## Calculated lattice parameter a and density for crystals of the Cu3Au type that contain germanium

For 6 crystals of the Cu3Au type that contain germanium, the table gives the lattice parameter a and density as calculated with PBEsol using VASP.

```json
[
  {"crystal": "GaGe3", "a (Å)": 4.196, "density (g/cm³)": 6.5},
  {"crystal": "PdGe3", "a (Å)": 4.074, "density (g/cm³)": 8.0},
  {"crystal": "NiGe3", "a (Å)": 3.971, "density (g/cm³)": 7.3},
  {"crystal": "CoGe3", "a (Å)": 3.936, "density (g/cm³)": 7.6},
  {"crystal": "Fe3Ge", "a (Å)": 3.584, "density (g/cm³)": 8.7},
  {"crystal": "Ni3Ge", "a (Å)": 3.526, "density (g/cm³)": 9.4}
]
```

In most cases, a crystal with a higher density has a smaller lattice parameter a. PdGe3 has a higher density than NiGe3 (8.0 g/cm³ against 7.3 g/cm³). Its lattice parameter a, at 4.074 Å, is nevertheless larger than the 3.971 Å of NiGe3. Of the crystals listed, GaGe3 has the largest lattice parameter a, at 4.196 Å, and Ni3Ge the smallest, at 3.526 Å.